## Crystals that contain cobalt: volume per atom, density and elastic constant C13

Here you will find calculated values of the volume per atom, density and elastic constant C13 for 18 crystals that contain cobalt. The calculations were done with MACE-MPA-0 in MACE.

| crystal | structure | volume per atom (Å³) | density (g/cm³) | C13 (GPa) |
|---|---|---|---|---|
| CoNi2PtMo4 | P4/mmm | 13.65 | 11.485 | 196.6 |
| VCo3 | I4/mmm | 11.07 | 8.541 | 171.8 |
| Co5Si3Ge2 | P4/mmm | 11.08 | 7.852 | 165.4 |
| CoRuSi4 | P4/mmm | 13.94 | 5.406 | 161.1 |
| V2MnCo | P4/mmm | 11.98 | 7.475 | 160.3 |
| CoNiIrSi6 | P3m1 | 13.99 | 6.311 | 144.4 |
| V2MnCoAs2 | R3m | 14.41 | 7.022 | 139.7 |
| Al2CoRu | I4/mmm | 12.66 | 7.019 | 129.9 |
| Al2CoAg | P4/mmm | 13.80 | 6.641 | 122.7 |
| AlInCoRu | P4mm | 14.43 | 8.684 | 115.5 |
| CoCuMo2 | P3m1 | 13.96 | 9.348 | 113.0 |
| CoNi2Pd | P3m1 | 12.25 | 9.583 | 112.3 |
| Mn2CoSnO6 | R3 | 11.06 | 5.760 | 99.4 |
| Al7Co4Cu3 | P3m1 | 13.01 | 5.608 | 92.3 |
| AlCoCu | P3m1 | 12.18 | 6.793 | 90.0 |
| CoCuAu | P3m1 | 14.04 | 12.592 | 87.6 |
| CoRuSn4 | P4/mmm | 20.49 | 8.573 | 74.5 |
| Co2BrN | P3m1 | 13.63 | 6.452 | 14.6 |

Of all crystals in the table, CoNi2PtMo4 has the highest elastic constant C13 (196.6 GPa) and Co2BrN the lowest (14.6 GPa). The volume per atom does not follow the elastic constant C13 in any clear way here. If the table is split into the 3 crystals that contain vanadium and the rest, the mean elastic constant C13 is 157.3 GPa for the first group and 114.6 GPa for the second.